For 9 films that contain molybdenum, the surface energy, mean nearest-neighbour distance, density of states near the Fermi level and work function were computed with PBE using GPAW 26.7.0, and the results are collected in the following table.

| crystal | crystal structure | film | surface energy (J/m²) | mean nearest-neighbour distance (Å) | DOS within 0.2 eV of the Fermi level (states/eV per atom) | work function (eV) |
|---|---|---|---|---|---|---|
| Ti3Mo4(110) | C2/m | 12.7 Å | 2.569 | 2.588 | 1.2 | 4.32 |
| CoMoSi(110) | half-Heusler | 3.9 Å | 2.088 | 2.270 | 1.1 | 4.58 |
| NbWMo(001) | Cmcm | 4.6 Å | 2.713 | 2.638 | 1.1 | 4.45 |
| TiMoSi2Ge2(110) | F222 | 6.3 Å | 1.866 | 2.515 | 0.7 | 4.25 |
| MoSiGe(100) | I4mm | 9.8 Å | 2.221 | 2.604 | 0.6 | 4.67 |
| NbWMoC3(010) | Amm2 | 7.4 Å | 3.043 | 2.123 | 0.5 | 4.20 |
| WMo3Si8(010) | Immm | 7.9 Å | 2.292 | 2.541 | 0.5 | 4.44 |
| Ta2WMoSi8(010) | Cmm2 | 12.0 Å | 2.092 | 2.563 | 0.5 | 4.30 |
| MoSi3C4(11-20) | P3m1 | 7.8 Å | 2.246 | 1.862 | 0.3 | 4.79 |

The surface energies and work functions in the table show no consistent connection. Averaged over the 6 crystals that contain silicon, the work function is 4.50 eV. For the remaining crystals the mean is 4.32 eV. Of the crystals listed, MoSi3C4(11-20) has the largest work function, 4.79 eV, and NbWMoC3(010) has the smallest work function, 4.20 eV.